**Calculated volume per atom, minimum direct gap, formation energy and density for crystals of space group C2/m**

What this table holds is the volume per atom, minimum direct gap, formation energy and density of 12 crystals of space group C2/m. None of it is measured: every value comes from PBEsol calculations run in GPAW.

\begin{tabular}{lrrrr}
\hline
crystal & volume per atom (Å³) & minimum direct gap (eV) & formation energy (eV/atom) & density (g/cm³) \\
\hline
ZrHf4O10 & 10.7 & 3.635 & -3.51 & 9.966 \\
RbK5I6 & 43.7 & 3.868 & -1.64 & 3.300 \\
HfSiSn2O8 & 11.1 & 2.397 & -2.36 & 7.155 \\
BaCa3O4 & 15.5 & 2.984 & -2.82 & 4.308 \\
Si3Sn2 & 25.1 & 0.203 & 0.10 & 4.262 \\
Ba2LaAg5S6 & 22.9 & 1.415 & -1.09 & 5.944 \\
Ba2CaB2O6 & 13.6 & 4.129 & -2.91 & 4.784 \\
Sr2MgB2O6 & 11.2 & 4.704 & -2.87 & 4.265 \\
ZnSn2O3 & 15.9 & 1.654 & -1.28 & 6.108 \\
AlIn2Cu3O6 & 12.4 & 1.301 & -1.42 & 6.073 \\
Hf4SnO10 & 10.8 & 2.733 & -3.10 & 10.218 \\
YSc4InN6 & 11.9 & 1.443 & -1.63 & 5.439 \\
\hline
\end{tabular}

- If you sort by volume per atom, the densities tend to drop as you go, so a larger volume per atom mostly goes with a lower density.
- An exception is ZnSn2O3: its volume per atom is larger than that of Sr2MgB2O6 (15.9 Å³ against 11.2 Å³), yet its density is higher (6.108 g/cm³ against 4.265 g/cm³).
- So ZnSn2O3 has the larger volume per atom and still the higher density, because on average its atoms are heavier, at 58.47 u compared with 28.83 u for Sr2MgB2O6.
- With volumes per atom of 11.1 Å³ and 11.2 Å³, HfSiSn2O8 and Sr2MgB2O6 are practically level, while their densities, 7.155 g/cm³ and 4.265 g/cm³, differ clearly.